Collected here are the maximum zone-centre phonon frequency without LO shift and elastic constant C33 of 11 crystals that contain palladium, as obtained from SevenNet-0 calculations in SevenNet.

```json
[
  {"crystal": "Fe2CoPd (P-6m2)", "max. phonon at Γ, no LO shift (cm⁻¹)": 260.4, "C33 (GPa)": 410},
  {"crystal": "FePd (NiAs type)", "max. phonon at Γ, no LO shift (cm⁻¹)": 235.7, "C33 (GPa)": 403},
  {"crystal": "CoPdRu2Si2 (P-6m2)", "max. phonon at Γ, no LO shift (cm⁻¹)": 329.0, "C33 (GPa)": 319},
  {"crystal": "NiPdSiGe (P4mm)", "max. phonon at Γ, no LO shift (cm⁻¹)": 277.7, "C33 (GPa)": 312},
  {"crystal": "NiPd2IrGe2 (P-4m2)", "max. phonon at Γ, no LO shift (cm⁻¹)": 231.7, "C33 (GPa)": 272},
  {"crystal": "PdPtSe2 (P-3m1)", "max. phonon at Γ, no LO shift (cm⁻¹)": 138.0, "C33 (GPa)": 172},
  {"crystal": "Co2CuPd (P4mm)", "max. phonon at Γ, no LO shift (cm⁻¹)": 240.6, "C33 (GPa)": 154},
  {"crystal": "MnFeNi3Pd3 (P-4m2)", "max. phonon at Γ, no LO shift (cm⁻¹)": 217.9, "C33 (GPa)": 140},
  {"crystal": "PdPtSbI (P3m1)", "max. phonon at Γ, no LO shift (cm⁻¹)": 146.1, "C33 (GPa)": 116},
  {"crystal": "Ag6AuPd (P4/mmm)", "max. phonon at Γ, no LO shift (cm⁻¹)": 155.7, "C33 (GPa)": 116},
  {"crystal": "PdRuSn8 (I-4c2)", "max. phonon at Γ, no LO shift (cm⁻¹)": 151.6, "C33 (GPa)": 64}
]
```

With 410 GPa, Fe2CoPd shows the highest elastic constant C33 of the set, whereas PdRuSn8, at 64 GPa, shows the lowest elastic constant C33. Where the maximum zone-centre phonon frequency without LO shift is higher, the elastic constant C33 is mostly higher too.

Compared with PdPtSe2, Ag6AuPd has the higher maximum zone-centre phonon frequency without LO shift (155.7 cm⁻¹ against 138.0 cm⁻¹). Even so, its elastic constant C33 is lower: 116 GPa against 172 GPa. A mean elastic constant C33 of 318 GPa is found for the 3 crystals that contain iron, compared with 191 GPa for the others.